# Computed mean nearest-neighbour distance and band gap for crystals of space group P6_3mc that contain nitrogen

For 14 crystals of space group P6_3mc that contain nitrogen, the table lists mean nearest-neighbour distance and band gap. These are calculated values, obtained with PBEsol in Quantum ESPRESSO. The mean atomic mass follows from the formula alone and needs no calculation of this kind. With PBEsol, calculated band gaps usually fall short of the measured ones.

\begin{tabular}{lrrr}
\hline
crystal & mean nearest-neighbour distance (Å) & band gap (eV) & mean atomic mass (u) \\
\hline
AlB3N4 & 1.62 & 4.78 & 14.43 \\
AlB2N3 & 1.60 & 3.61 & 15.10 \\
Al3BN4 & 1.70 & 3.39 & 18.47 \\
Sc2BN3 & 1.82 & 2.27 & 23.79 \\
CuCSN & 1.47 & 1.86 & 30.41 \\
NaSnN & 2.30 & 1.07 & 51.90 \\
LiRuN & 2.05 & 0.30 & 40.67 \\
GaInN2 & 1.98 & 0.24 & 53.14 \\
LiFeN & 1.91 & 0.15 & 25.60 \\
Sc5C3N & 2.13 & 0.00 & 30.54 \\
CrN & 1.96 & 0.00 & 33.00 \\
WN & 2.15 & 0.00 & 98.92 \\
In4PN3 & 2.21 & 0.00 & 66.53 \\
MoN & 2.13 & 0.00 & 54.98 \\
\hline
\end{tabular}

- NaSnN has the largest mean nearest-neighbour distance in the table, at 2.30 Å, and CuCSN the smallest, at 1.47 Å.
- Broadly, the higher the mean atomic mass, the larger the mean nearest-neighbour distance, though the rule is not strict.
- CuCSN has a higher mean atomic mass than Al3BN4 (30.41 u against 18.47 u), but its mean nearest-neighbour distance, 1.47 Å, is smaller than that of Al3BN4, 1.70 Å.
- With a mean atomic mass of 30.41 u, CuCSN is very close to Sc5C3N at 30.54 u. Their mean nearest-neighbour distance is another matter, at 1.47 Å and 2.13 Å respectively.